Volume per atom, density and formation energy across crystals of space group P-3m1

The rows hold 7 crystals of space group P-3m1. Their volume per atom, density and formation energy are calculated values, obtained with PBE+D3(BJ) in VASP 6.6.1. Unlike the other values, mean atomic mass is taken directly from the formula.

```
crystal    mean atomic mass (u)  volume per atom (Å³)  density (g/cm³)  formation energy (eV/atom)
Al2B4SbN5                  24.1                  12.2            3.270                     −0.0306
Al2B4PN5                   16.5                  11.2            2.452                     −0.2892
TaSeS                      97.3                  19.8            8.168                     −0.9868
ScSe                       62.0                  21.7            4.740                     −1.5235
Al2B4AsN5                  20.2                  11.5            2.909                     −0.2419
CaB2I8                     97.9                  41.5            3.913                     −0.5794
Ti2TeSe2S                  68.9                  21.4            5.339                     −0.9543
```

The largest volume per atom belongs to CaB2I8 (41.5 Å³), and the smallest volume per atom to Al2B4PN5 (11.2 Å³). Volume per atom and mean atomic mass go together, as a rule. A larger volume per atom mostly comes with a higher mean atomic mass. Compare ScSe with TaSeS. The volume per atom is 21.7 Å³ for ScSe and 19.8 Å³ for TaSeS. The mean atomic mass is 62.0 u and 97.3 u. So ScSe has the larger volume per atom and yet the lower mean atomic mass. Of the crystals, 3 contain aluminium. Their mean volume per atom is 11.6 Å³, against 26.1 Å³ for the others. Replacing one element by the next in its group gives Al2B4PN5 11.2 Å³, Al2B4AsN5 11.5 Å³, Al2B4SbN5 12.2 Å³. The volume per atom increases each time.